The table below holds 8 films that contain cadmium. Its columns give the minimum direct gap and electron affinity. The values come from calculations with HSE06 in VASP 6.6.1. These calculations use structures that were relaxed with PBEsol.

```
crystal           crystal structure    film  minimum direct gap (eV)  electron affinity (eV)
Cd2SeS(11-20)                  P3m1   8.4 Å                      2.7                   3.865
MgZn2CdS4(11-20)               P3m1   9.8 Å                      3.6                   3.278
Cd3Te2Se(100)                 I-4m2   9.0 Å                      2.1                   3.697
CdSe(10-10)                wurtzite  14.9 Å                      2.0                   4.261
CdHgTeS(11-20)                  R3m   4.4 Å                      2.4                   3.544
Be4CdSe5(100)                 I-4m2   7.4 Å                      2.8                   3.246
Mg2ZnCdO4(11-20)               P3m1   6.6 Å                      3.2                   3.514
Cd2PCl(11-20)                  P3m1   8.6 Å                      1.7                   4.026
```

Crystals with a larger minimum direct gap mostly have a smaller electron affinity. This is a tendency, not a strict rule. Cd2SeS(11-20) and Cd3Te2Se(100) do not fit the tendency. Cd2SeS(11-20) has a larger minimum direct gap (2.7 eV, against 2.1 eV for Cd3Te2Se(100)). Its electron affinity is larger all the same (3.865 eV, against 3.697 eV). The range of the electron affinity runs from 3.246 eV for Be4CdSe5(100) to 4.261 eV for CdSe(10-10).